Point defects in crystals that contain nitrogen: maximum atomic spin moment and gap between filled and empty levels

Take 7 point defects in crystals that contain nitrogen. Their maximum atomic spin moment and gap between filled and empty levels, as listed below, were obtained from BLYP calculations in SIESTA 5.4.2. The atoms were not relaxed in these runs. That step had been done before, with PBEsol.

\begin{tabular}{lrrrr}
\hline
crystal & crystal structure & defect & max. spin moment of an atom (μB) & gap between filled and empty levels (eV) \\
\hline
Sc4InN5 & I4/m & Sc vacancy, cell of 29 atoms & 0.174 & 0.000 \\
Si3N4 & P6\_3/m & Si vacancy, cell of 27 atoms & 0.817 & 0.000 \\
InAlN2 & P3m1 & In vacancy, cell of 35 atoms & 0.597 & 0.119 \\
Li4NCl & C2/m & Co-doped, −1.5\% biaxial strain in the (10-10) plane, cell of 24 atoms & 1.578 & 0.417 \\
Si2N2O & Cmc2\_1 & Sb-doped, cell of 30 atoms & 0.303 & 0.478 \\
Al5BN6 & R3 & Al vacancy (site 2 of 3), cell of 47 atoms & 0.643 & 0.628 \\
LiH2N & I-4 & S-doped, cell of 32 atoms & 0.385 & 0.752 \\
\hline
\end{tabular}

For these crystals, the gap between filled and empty levels and the maximum atomic spin moment show no clear link. In the table, Co-doped Li4NCl has the largest maximum atomic spin moment. That value is 1.578 μB. At the other end sits the Sc vacancy in Sc4InN5, with 0.174 μB.